Band gaps for a set of crystals that contain bismuth

The table lists 11 crystals that contain bismuth together with their band gaps, calculated with PBEsol in FLEUR MaX-R8.1. All calculations use structures relaxed beforehand with LDA. The mean atomic mass given in the table is not a result of the calculations but follows directly from the chemical formula.

```
crystal,structure,band gap (eV),mean atomic mass (u)
Ba6Na2BiSbO12,R-3,2.31,63
Ba3NaBiO6,R-3c,2.16,67
BiSeCl,Pnma,1.54,108
K2SnBiAsS6,P3,1.37,61
BaMg2Bi2,P-3m1,0.67,121
Na2Bi2Se3S,Imm2,0.58,92
GaBi,CsCl type,0.00,139
Ag2Bi2Se3S,Imm2,0.00,113
GaBi,R-3m,0.00,139
Au2BiSb,P4/mmm,0.00,181
Ta2Nb2Bi3As,C2,0.00,156
```

- Crystals with a higher mean atomic mass tend to have a smaller band gap.
- The tendency does not hold for Ba3NaBiO6 and K2SnBiAsS6. With a mean atomic mass of 67 u, Ba3NaBiO6 exceeds K2SnBiAsS6 (61 u), but the band gap of Ba3NaBiO6, 2.16 eV, is larger than that of K2SnBiAsS6, 1.37 eV.
- Averaged over the 3 crystals that contain barium, the band gap is 1.71 eV, compared with 0.44 eV for the others.

Measured band gaps are usually larger than those calculated with PBEsol.